Maximum gap near the Fermi level and distance to the site's neighbours in a set of point defects in crystals that contain iodine

GPAW 26.7.0 was used with r2SCAN+D3(BJ) for all entries. The table holds maximum gap near the Fermi level and distance to the site's neighbours. It covers 7 point defects in crystals that contain iodine.

```
crystal  crystal structure                      defect  max. gap near the Fermi level (eV)  mean distance to neighbours (Å)
AgIO4                I-42m   S-doped, cell of 24 atoms                                1.84                           1.4929
CdI2                  P3m1                    16.7% Se                                1.45                           2.7161
BaI2                  Pnma                    12.5% Se                                2.14                           3.2456
SbSeI                 Pnma                      25% Te                                1.24                           2.8951
BiIO                P4/nmm  Sn-doped, cell of 24 atoms                                0.67                           2.1925
CuI                   P3m1                    16.7% Te                                1.23                           2.5644
AgI              rock salt                       25% S                                0.49                           2.9549
```

There is no clear trend between the maximum gap near the Fermi level and the distance to the site's neighbours. High and low values are mixed. The top value of the maximum gap near the Fermi level belongs to BaI2 with 12.5% Se: 2.14 eV. The bottom value belongs to AgI with 25% S: 0.49 eV.